## Defect formation energy and maximum gap near the Fermi level of point defects in crystals that contain gallium

The table lists defect formation energy and maximum gap near the Fermi level for 12 point defects in crystals that contain gallium, calculated with PBE in CP2K 2026.2.

```
crystal     crystal structure                                                                         defect  defect formation energy (eV)  max. gap near the Fermi level (eV)
GaB3P4                  P-43m                                                   Ga vacancy, cell of 31 atoms                           2.6                               0.333
GaP                      R-3m  P-on-Ga antisite, +0.75% biaxial strain in the (0001) plane, cell of 28 atoms                           1.6                               0.490
AlGaIn2N4                  Cm                              In-on-Ga antisite (site 1 of 2), cell of 32 atoms                           0.9                               0.507
Al2GaIn3N6               P3m1                                     N vacancy (next to 4 Al), cell of 35 atoms                           4.5                               0.632
Ga2AsP                  P-4m2                                               H interstitial, cell of 33 atoms                           1.8                               0.768
GaCuW2O8                   P2                                               O interstitial, cell of 25 atoms                           2.2                               0.791
AlGa3P4                  Pmm2                              Al-on-Ga antisite (site 2 of 2), cell of 32 atoms                          -0.4                               1.631
GaInS2                      –                                     Ga-on-In antisite, sheet, cell of 36 atoms                          -0.4                               1.718
Al2GaInN4                  Cm                                      N vacancy (site 8 of 8), cell of 31 atoms                           2.9                               2.002
Ga2O3                    R-3c                                               H interstitial, cell of 41 atoms                           2.0                               2.229
AlGa2N3                  P3m1                                      N vacancy (site 5 of 6), cell of 35 atoms                           3.6                               2.300
ScAlGa2N4               P-42m                                            Sc-on-Al antisite, cell of 32 atoms                          -0.4                               2.380
```

No clear link between defect formation energy and maximum gap near the Fermi level appears in these data. The energies given are for neutral defects, taking the pure elements as the source and sink of atoms.